**Density of states near the Fermi level and mean nearest-neighbour distance for a set of films that contain aluminium**

This table holds calculated density of states near the Fermi level and mean nearest-neighbour distance for 13 films that contain aluminium. The calculations used r2SCAN and were run in the unnamed code.

```
crystal           crystal structure                     film  DOS within 0.2 eV of the Fermi level (states/eV per atom)  mean nearest-neighbour distance (Å)
AlB2(10-11)                  P6/mmm                   14.2 Å                                                       0.08                               1.9054
Al2NiCu(110)                 P4/mmm                    4.1 Å                                                       0.34                               2.4617
Al3NiRu(110)                   I4mm                    8.6 Å                                                       0.40                               2.4605
AlAs(001)                 rock salt                    5.2 Å                                                       0.42                               2.5126
Al2GaNi3Cu3(110)                  –  12 Å, Ga at the surface                                                       0.45                               2.4256
AlIr3Si2(100)                     –   8 Å, Al at the surface                                                       0.57                               2.4090
Ta6Al7(10-11)                  R-3m                    8.7 Å                                                       0.58                               2.6460
Al2CuRu(110)                 P4/mmm                    4.3 Å                                                       0.59                               2.5384
TiAl5Ru6(010)                  Cmmm                   19.0 Å                                                       0.76                               2.5731
Th4AlGa(101)                      –   9 Å, Ga at the surface                                                       1.07                               3.0368
AlPd8(001)                   I4/mmm                    5.8 Å                                                       1.17                               2.6315
Zr2Al(101)                   I4/mcm                    4.2 Å                                                       1.25                               2.8476
Ti4Al3(0001)                 P6_3/m                    4.5 Å                                                       1.47                               2.7677
```

The mean nearest-neighbour distance and the density of states near the Fermi level tend to increase together in this table. Al2NiCu(110) and AlIr3Si2(100) go against this tendency. Al2NiCu(110) has the larger mean nearest-neighbour distance of the two (2.4617 Å against 2.4090 Å). Yet its density of states near the Fermi level is lower: 0.34 states/eV per atom against 0.57 states/eV per atom.

Ta6Al7(10-11) is another exception. It has the larger mean nearest-neighbour distance (2.6460 Å against 2.5731 Å for TiAl5Ru6(010)), but its density of states near the Fermi level is lower: 0.58 states/eV per atom against 0.76 states/eV per atom. The mean density of states near the Fermi level is 0.40 states/eV per atom for crystals that contain nickel, of which there are 3. For the rest it is 0.80 states/eV per atom. The mean nearest-neighbour distance is 2.6460 Å for Ta6Al7(10-11) and 2.6315 Å for AlPd8(001), almost equal. The density of states near the Fermi level, however, is 0.58 states/eV per atom and 1.17 states/eV per atom.